Calculated gap between filled and empty levels and outward shift of the neighbours of point defects in crystals that contain zinc

For 12 point defects in crystals that contain zinc, the table shows the gap between filled and empty levels and outward shift of the neighbours. These were obtained from r2SCAN calculations in VASP 6.6.1.

```
crystal	crystal structure	defect	gap between filled and empty levels (eV)	mean outward shift of neighbours (Å)
Zn2Cd4Se5S	P3m1	Se vacancy (site 3 of 5), cell of 35 atoms	1.385	-0.359
MgZnO2	R3m	O vacancy (next to 1 Mg and 3 Zn), cell of 27 atoms	2.574	-0.147
ZnCdHgTe3	P3m1	Cd vacancy, cell of 23 atoms	0.000	-0.252
ZnHgS2	P3m1	Zn-on-Hg antisite, cell of 36 atoms	0.931	-0.184
KZn4As3	P4/mmm	K vacancy, cell of 31 atoms	0.000	-0.013
Zn3SeS2	C222_1	Se-on-S antisite (site 2 of 2), cell of 24 atoms	2.366	0.080
ZnGeN2	R-3m	N vacancy, cell of 27 atoms	0.000	-0.060
ZnAl4CdO8	F-43m	O vacancy (next to 3 Al and 1 Zn), cell of 27 atoms	2.504	-0.062
Zn2Ni3O8	P6_3mc	Zn vacancy (4-fold site), cell of 25 atoms	0.045	0.020
MgZn2O3	Cm	Mg vacancy (site 1 of 2), cell of 35 atoms	0.000	0.215
BaZnAsF	P4/nmm	As vacancy, cell of 31 atoms	0.000	-0.157
MgZnSe2	P3m1	Zn vacancy (site 3 of 3), cell of 35 atoms	0.032	0.043
```

- The outward shift of the neighbours is largest for the Mg vacancy in MgZn2O3, with 0.215 Å. It is smallest for the Se vacancy in Zn2Cd4Se5S, with −0.359 Å.
- In this table, the outward shift of the neighbours and the gap between filled and empty levels show no clear relation.
- If only the 3 crystals that contain cadmium are counted, the mean outward shift of the neighbours is −0.224 Å. The other crystals give a mean of −0.023 Å.